Calculated ionisation energy, electron affinity and band gap for films that contain aluminium

We calculated ionisation energy, electron affinity and band gap for 7 films that contain aluminium with HSE06@PBE in GPAW, and the results are collected in the table below. The geometries were taken as relaxed with r2SCAN, a different method from the one used for these results.

| crystal | crystal structure | film | ionisation energy (eV) | electron affinity (eV) | band gap (eV) |
|---|---|---|---|---|---|
| TaAlO4(100) | C2/m | 17.4 Å | 8.8 | 3.103 | 5.70 |
| Al2PN(010) | Cm | 5.2 Å | 6.1 | 3.451 | 2.67 |
| Al4GaP5(100) | Imm2 | 7.8 Å | 6.2 | 3.979 | 2.18 |
| Al2Ga2AsP3(010) | Cm | 7.9 Å | 5.9 | 3.906 | 1.98 |
| AlSb(11-20) | wurtzite | 10.9 Å | 5.3 | 3.598 | 1.69 |
| Al2GaSb2As(100) | Imm2 | 10.7 Å | 5.2 | 3.945 | 1.30 |
| Al3As2P(100) | I-4m2 | 6.0 Å | 5.8 | 4.814 | 1.01 |

Sorting by band gap mostly sorts by ionisation energy as well: crystals with a larger band gap generally show a higher ionisation energy. The trend breaks for Al2PN(010) and Al4GaP5(100). With 2.67 eV against 2.18 eV, the band gap of Al2PN(010) is larger, while its ionisation energy of 6.1 eV is lower than the 6.2 eV of Al4GaP5(100).